# Table of density and volume per atom for crystals that contain gallium

This table holds calculated density and volume per atom for 8 crystals that contain gallium. I ran the calculations in the unnamed code at the PBE level. The mean atomic mass in the table is not a calculated result. It follows from the formula.

```
crystal,mean atomic mass (u),density (g/cm³),volume per atom (Å³)
AlGa3Sb2P2 (Cm),67.70,4.47,25.15
Pr3GaC (Pm-3m),100.89,6.86,24.42
Ga3InB (Pm-3m),66.96,6.04,18.42
ErGa5Co (P4/mmm),82.12,7.88,17.29
MnGa2FeF10 (C2/m),31.44,3.87,13.48
Ga2CO (R3m),41.86,5.43,12.81
ScGaN2 (P4/mmm),35.67,5.50,10.78
GaAlN2 (R-3m),31.18,5.70,9.08
```

In this table the largest volume per atom belongs to AlGa3Sb2P2, with 25.15 Å³, and the smallest volume per atom to GaAlN2, with 9.08 Å³. In most pairs of crystals, the one with the larger volume per atom also has the higher mean atomic mass. I note AlGa3Sb2P2 and Pr3GaC as one departure from the rule. The volume per atom of AlGa3Sb2P2 (25.15 Å³) is larger than that of Pr3GaC (24.42 Å³), and still its mean atomic mass, 67.70 u, is lower than 100.89 u.

As is usual for PBE, the calculated volumes are slightly larger than measured, so the densities come out slightly low.